# Calculated ionisation energy and electron affinity, films that contain arsenic

This table holds ionisation energy and electron affinity of 8 films that contain arsenic. None of it is measured. I calculated everything with revPBE in SIESTA 5.4.2. Structural relaxation was done separately, with PBE.

```
crystal,crystal structure,film,ionisation energy (eV),electron affinity (eV)
Al4GaAs2P3(100),Imm2,5.9 Å,5.264,4.858
Al4SbAsP2(11-20),R3m,6.1 Å,4.880,4.802
Ga3AsP2(010),Imm2,5.9 Å,4.993,4.648
Ga2SbAs(11-20),R3m,6.3 Å,4.598,4.362
Ga5Sb4As(100),I-4m2,4.3 Å,4.625,3.771
Ga3Sb2As(11-20),P3m1,4.3 Å,4.784,3.517
Al2GaAs3(100),I-4m2,4.1 Å,5.294,3.384
AlGa2Sb2As(11-20),P3m1,4.3 Å,4.858,3.384
```

The ionisation energy is highest for Al2GaAs3(100), with 5.294 eV, and lowest for Ga2SbAs(11-20), with 4.598 eV. The electron affinity does not track the ionisation energy here, as far as I can see. Compare Al4SbAsP2(11-20) and AlGa2Sb2As(11-20): ionisation energy 4.880 eV and 4.858 eV, nearly equal. Electron affinity 4.802 eV and 3.384 eV, clearly apart.